Calculated bulk modulus and effective hole mass across crystals with the zinc-blende structure

Below are 11 crystals with the zinc-blende structure. For each one the table gives the bulk modulus and effective hole mass, as calculated with LDA in GPAW.

```
crystal  bulk modulus (GPa)  hole mass (mₑ)
CdTe                  47.14           0.130
GaP                   92.32           0.201
SnC                  144.61           0.208
AlAs                  75.89           0.235
BAs                  148.41           0.235
BP                   176.43           0.286
GeC                  201.45           0.348
ZnS                   87.11           0.350
GaN                  213.98           0.362
SiC                  230.44           0.505
BN                   405.55           0.527
```

There is a general tendency for the effective hole mass to be larger in crystals whose bulk modulus is higher. Exceptions exist. For BAs, the bulk modulus is 148.41 GPa and the effective hole mass 0.235 mₑ, for ZnS they are 87.11 GPa and 0.350 mₑ, so the bulk modulus of BAs is higher while its effective hole mass is smaller. The same happens with GaP and AlAs: GaP has a higher bulk modulus than AlAs (92.32 GPa vs. 75.89 GPa) but a smaller effective hole mass (0.201 mₑ vs. 0.235 mₑ). At the top end of the bulk modulus range sits BN with 405.55 GPa, and at the bottom end sits CdTe with 47.14 GPa. Of the crystals listed, 3 contain boron. Their mean bulk modulus is 243.46 GPa, while the others have a mean of 136.62 GPa.